## The band gap, mean nearest-neighbour distance, density and maximum atomic spin moment of crystals that contain zinc

For 7 crystals that contain zinc we have calculated the band gap, mean nearest-neighbour distance, density and maximum atomic spin moment with rVV10, using the unnamed plane-wave code, and the results are collected in the following table.

```
crystal     structure  band gap (eV)  mean nearest-neighbour distance (Å)  density (g/cm³)  max. spin moment of an atom (μB)
MnZnCl4          C2/m          1.612                                 2.51              3.3                              4.35
MnZnBr2Cl2       C2/m          1.417                                 2.56              4.0                              4.32
ZnFe2Pd        P4/mmm          0.000                                 2.61              8.6                              2.69
ZnFeO2           P4mm          0.000                                 1.99              5.8                              2.62
ZnCoS2          P-4m2          0.425                                 2.37              4.1                              1.97
TiZnSnTe4         R3m          0.000                                 2.81              5.8                              0.29
ZnCuSn2O4      P4/nmm          0.000                                 2.07              5.8                              0.11
```

On the whole, the band gap is larger where the maximum atomic spin moment is larger. This is a tendency, not a strict law. One departure from the rule is found in ZnFe2Pd, whose maximum atomic spin moment of 2.69 μB is larger than the 1.97 μB of ZnCoS2, while its band gap of 0.000 eV is smaller than the 0.425 eV of ZnCoS2. The largest maximum atomic spin moment in the table belongs to MnZnCl4 (4.35 μB), the smallest to ZnCuSn2O4 (0.11 μB).